### Calculated longitudinal speed of sound, elastic constant C13, density and Poisson's ratio for crystals of space group P4/mmm that contain palladium

Each of the 11 crystals of space group P4/mmm that contain palladium in this table has its longitudinal speed of sound, elastic constant C13, density and Poisson's ratio given, calculated with PET-OMat-S in UPET.

```
crystal   longitudinal speed of sound (km/s)  C13 (GPa)  density (g/cm³)  Poisson's ratio
InAuPd2                                3.957     116.15             12.7             0.34
Mn2PdRh                                4.874      93.87              9.0             0.28
Mn4Co3Pd                               5.946     177.78              8.3             0.33
Al4CuPd                                5.919      79.00              4.5             0.30
La2CuPd                                3.145      49.60              7.5             0.40
InPd2Sb                                3.520      97.24              9.9             0.44
Mn2NiPd                                4.835     132.61              8.4             0.34
InAu2Pd                                3.329     109.69             14.2             0.40
MnFePd2                                4.498     121.45              9.3             0.33
FePdPt2                                4.273     149.55             15.5             0.32
PdRu                                   5.616     164.41             11.9             0.28
```

Crystals with a higher longitudinal speed of sound mostly have a lower Poisson's ratio. Mn2PdRh and Mn4Co3Pd are one counterexample. The longitudinal speed of sound of Mn4Co3Pd (5.946 km/s) is higher than that of Mn2PdRh (4.874 km/s), but the Poisson's ratio of Mn4Co3Pd (0.33) is higher than that of Mn2PdRh (0.28). Mean longitudinal speed of sound: 3.602 km/s for the 3 crystals that contain indium, 4.888 km/s for all others.